## Crystals that contain magnesium compared by band gaps

For a first look at crystals that contain magnesium, the table shows the band gaps of 16 of them, as calculated with TPSS in VASP. Keep in mind that the structures were first relaxed with PBE, and only then were the values calculated with another method. The mean atomic mass in the table is not a result of the calculations. It follows directly from the chemical formula.

| crystal | structure | band gap (eV) | mean atomic mass (u) |
|---|---|---|---|
| MgPt6PbO8 | Pm-3 | 0.000 | 95.6 |
| MgTl2N2 | R-3m | 0.000 | 92.2 |
| Mg2In3Ag3 | P-6m2 | 0.000 | 89.6 |
| MgSnTeS | P4/mmm | 0.000 | 75.7 |
| MgSn3S4 | R-3m | 0.000 | 63.6 |
| MgCdSeS | Pmm2 | 1.759 | 61.9 |
| Mg3Zn5Se7S | Pm | 1.808 | 61.5 |
| MgZn2CdO4 | P-42m | 0.843 | 41.4 |
| Mg2Ni | P6_222 | 0.000 | 35.8 |
| Mg2PCl | P3m1 | 1.948 | 28.8 |
| Mg4ZrN4 | P-43m | 2.425 | 27.2 |
| Ca3MgO4 | Pm-3m | 3.428 | 26.1 |
| Mg3ZnO4 | C2/c | 3.147 | 25.3 |
| MgTi2O5 | Cmcm | 2.899 | 25.0 |
| MgO | rock salt | 4.586 | 20.2 |
| MgSiN2 | Pna2_1 | 3.995 | 20.1 |

Crystals with a larger band gap mostly have a lower mean atomic mass. The trend is not followed by MgCdSeS and Mg2Ni. The band gap of MgCdSeS is larger (1.759 eV, against 0.000 eV for Mg2Ni), while the mean atomic mass of MgCdSeS, at 61.9 u, is higher than the 35.8 u of Mg2Ni.

A word of caution: whether all of these crystals can be made is not something these calculations can show. Some of them are only on paper.